Below are 11 films with (010) faces, each with its mean nearest-neighbour distance and surface energy as calculated with MACE-MPA-0 in MACE.

```
crystal	crystal structure	film	mean nearest-neighbour distance (Å)	surface energy (J/m²)
AuPdSn8(010)	C222	5.9 Å	2.82	0.3
TaMo5(010)	Cmmm	13.5 Å	2.72	2.9
WMo(010)	Cmmm	13.5 Å	2.71	3.0
HfPtSi2(010)	Pmn2_1	11.5 Å	2.55	1.7
Zn2CdSe3(010)	Imm2	12.5 Å	2.49	0.3
Ni3Te2(010)	P2_1/m	5.7 Å	2.45	0.7
Al3Ga2P5(010)	Cm	5.8 Å	2.33	0.8
Li4SiGeS6(010)	Cm	5.9 Å	2.24	0.3
WMoC(010)	Pna2_1	9.1 Å	2.09	3.2
TiNb3O8(010)	Cmmm	6.9 Å	1.94	0.5
AlIn2Cu3O6(010)	C2/m	4.8 Å	1.90	1.0
```

The mean nearest-neighbour distance ranges from 1.90 Å for AlIn2Cu3O6(010) up to 2.82 Å for AuPdSn8(010). No clear link between the mean nearest-neighbour distance and the surface energy shows up in these rows.